The table below lists the effective electron mass and maximum atomic spin moment of 6 crystals that contain nickel, as calculated with r2SCAN in VASP.

| crystal | structure | electron mass (mₑ) | max. spin moment of an atom (μB) |
|---|---|---|---|
| Ti2MnNiO6 | R3 | 2.6 | 4.401 |
| Na2CrNiF7 | Imma | 2.5 | 2.883 |
| NiF2 | P4_2/mnm | 2.2 | 1.739 |
| Sr2NiSeO6 | I4/m | 1.0 | 1.675 |
| KMgNiIO6 | P312 | 0.7 | 1.646 |
| Ni3TeO6 | R3 | 0.4 | 1.666 |

As a broad tendency, the crystals with a larger effective electron mass are also the ones with a larger maximum atomic spin moment, though not in every case. A counterexample appears with KMgNiIO6 and Ni3TeO6: with 0.7 mₑ against 0.4 mₑ, KMgNiIO6 has the larger effective electron mass, and still its maximum atomic spin moment is smaller, at 1.646 μB compared with 1.666 μB. Among all entries, Ti2MnNiO6 shows the largest effective electron mass and Ni3TeO6 the smallest effective electron mass, with values of 2.6 mₑ and 0.4 mₑ respectively.